Selected films that contain titanium and their calculated surface energy and mean nearest-neighbour distance

The table below lists the surface energy and mean nearest-neighbour distance of 13 films that contain titanium. All values were calculated with PET-OMat-S in UPET.

```json
[
  {"crystal": "TiMoN(11-20)", "crystal structure": "P3m1", "film": "7.5 Å", "surface energy (J/m²)": 2.6, "mean nearest-neighbour distance (Å)": 2.0223},
  {"crystal": "HfTi2N3(010)", "crystal structure": "C2/c", "film": "9.2 Å", "surface energy (J/m²)": 2.4, "mean nearest-neighbour distance (Å)": 2.0771},
  {"crystal": "HfTiSi2(100)", "crystal structure": "Pmn2_1", "film": "9.2 Å", "surface energy (J/m²)": 1.8, "mean nearest-neighbour distance (Å)": 2.5149},
  {"crystal": "Ti2N(001)", "crystal structure": "I4_1/amd", "film": "6.6 Å", "surface energy (J/m²)": 1.8, "mean nearest-neighbour distance (Å)": 2.0515},
  {"crystal": "TiSiGe(010)", "crystal structure": "Fdd2", "film": "8.6 Å", "surface energy (J/m²)": 1.5, "mean nearest-neighbour distance (Å)": 2.5571},
  {"crystal": "TiSi(100)", "crystal structure": "Cmmm", "film": "7.2 Å", "surface energy (J/m²)": 1.5, "mean nearest-neighbour distance (Å)": 2.6302},
  {"crystal": "ZrTiSi4(010)", "crystal structure": "P-1", "film": "15.1 Å", "surface energy (J/m²)": 1.5, "mean nearest-neighbour distance (Å)": 2.4969},
  {"crystal": "TiAl4Ni(010)", "crystal structure": "Amm2", "film": "7.8 Å", "surface energy (J/m²)": 1.5, "mean nearest-neighbour distance (Å)": 2.5526},
  {"crystal": "TiAl(100)", "crystal structure": "P4/nmm", "film": "8.4 Å", "surface energy (J/m²)": 1.4, "mean nearest-neighbour distance (Å)": 2.7132},
  {"crystal": "TiAu4(101)", "crystal structure": "I4/m", "film": "16.9 Å", "surface energy (J/m²)": 1.4, "mean nearest-neighbour distance (Å)": 2.7923},
  {"crystal": "TiN(001)", "crystal structure": "rock salt", "film": "4.2 Å", "surface energy (J/m²)": 1.2, "mean nearest-neighbour distance (Å)": 2.0666},
  {"crystal": "ZrTiN2(110)", "crystal structure": "P4/mmm", "film": "6.6 Å", "surface energy (J/m²)": 1.1, "mean nearest-neighbour distance (Å)": 2.1646},
  {"crystal": "TiCrN2(110)", "crystal structure": "P4/mmm", "film": "6.2 Å", "surface energy (J/m²)": 0.9, "mean nearest-neighbour distance (Å)": 2.0553}
]
```

The mean nearest-neighbour distance does not follow the surface energy in any recognizable way across the crystals listed. Of all the entries, TiAu4(101) shows the largest mean nearest-neighbour distance (2.7923 Å), while TiMoN(11-20) shows the smallest mean nearest-neighbour distance (2.0223 Å).